Computed band gaps of selected crystals that contain nitrogen

For 11 crystals that contain nitrogen, the band gaps were calculated with LDA, using GPAW, and are listed in the table. Structural relaxation was done beforehand, with rev-vdW-DF2. The column for mean atomic mass needs no calculation, since the formula determines it.

```
crystal,mean atomic mass (u),band gap (eV)
MoSiN2F4 (Amm2),28.5,2.135
AlB2N3 (Fmm2),15.1,2.123
Al3Ga5N8 (Pmm2),33.9,1.559
HgPI2N (Amm2),99.9,1.015
Ga7InN8 (Cmm2),44.7,0.956
AgBiNCl (R3m),91.6,0.647
InBN2 (P3m1),38.4,0.000
AlBPN (P3m1),20.7,0.000
B2SbN (P-3m1),39.3,0.000
TiAlGeN (P-6m2),40.4,0.000
MnBN2 (P-6m2),23.4,0.000
```

No clear trend links the band gap to the mean atomic mass in the data shown.